**Computed minimum direct gaps, crystals of space group I-42m**

Calculated values of minimum direct gaps follow for 9 crystals of space group I-42m. Method: G0W0@HSE06. Program: VASP 6.6.1. Crystal structures were relaxed with r2SCAN before these calculations. The column of mean atomic mass needs no calculation, only the formula.

```
crystal	mean atomic mass (u)	minimum direct gap (eV)
MgIn2Se4	81.40	2.42
MgAl2Se4	56.31	3.91
AlGaIn2Te4	104.59	0.57
MgGa2Se4	68.52	2.77
In2CdGeP4	67.32	1.71
ZnGa2SnN4	47.45	2.15
ZnGa2GeN4	41.69	3.41
HfZnGa2N4	54.92	4.16
ZnGa2SiN4	36.12	4.48
```

As a rule, though with exceptions, a crystal with a higher mean atomic mass here has a smaller minimum direct gap. MgIn2Se4 goes against this. Its mean atomic mass is higher than that of In2CdGeP4 (81.40 u against 67.32 u), yet its minimum direct gap is larger (2.42 eV against 1.71 eV). Along ZnGa2SiN4 4.48 eV, ZnGa2GeN4 3.41 eV, ZnGa2SnN4 2.15 eV only one element changes, moving down its group. Each step lowers the minimum direct gap. Whether every one of these crystals can actually be made is not something these calculations reveal. Some are known only on paper.